We calculated density of states near the Fermi level and elastic constant C33 for 9 crystals that contain cobalt. The runs used HSE06 in the unnamed code. Results are in the table.

```
crystal	structure	DOS within 0.2 eV of the Fermi level (states/eV per atom)	C33 (GPa)
CoMo2	I4/mcm	0.74	462.90
Al3Co4Si	R3	0.40	387.26
Ta2Al3Co	R-3m	0.55	374.82
Al4GaCo5	P4/mmm	0.23	373.03
Ti3Co4Cu	R-3m	0.37	340.60
Al3Co	P6_3/mmc	0.14	314.87
TiAl5Co	P4/mmm	0.26	256.78
ZrCoGe2	P4/nmm	0.31	204.14
CoPtH6	R-3	0.06	107.77
```

The density of states near the Fermi level of CoMo2 is the highest in the set (0.74 states/eV per atom). The density of states near the Fermi level of CoPtH6 is the lowest (0.06 states/eV per atom). Sorting by elastic constant C33 roughly sorts by density of states near the Fermi level too. A higher elastic constant C33 mostly means a higher density of states near the Fermi level. The trend fails for Al4GaCo5 and ZrCoGe2. Of the two, Al4GaCo5 has the higher elastic constant C33, at 373.03 GPa against 204.14 GPa. Yet its density of states near the Fermi level of 0.23 states/eV per atom is lower than the 0.31 states/eV per atom of ZrCoGe2. A similar elastic constant C33 does not mean a similar density of states near the Fermi level. Ta2Al3Co and Al4GaCo5 show 374.82 GPa and 373.03 GPa, but 0.55 states/eV per atom and 0.23 states/eV per atom.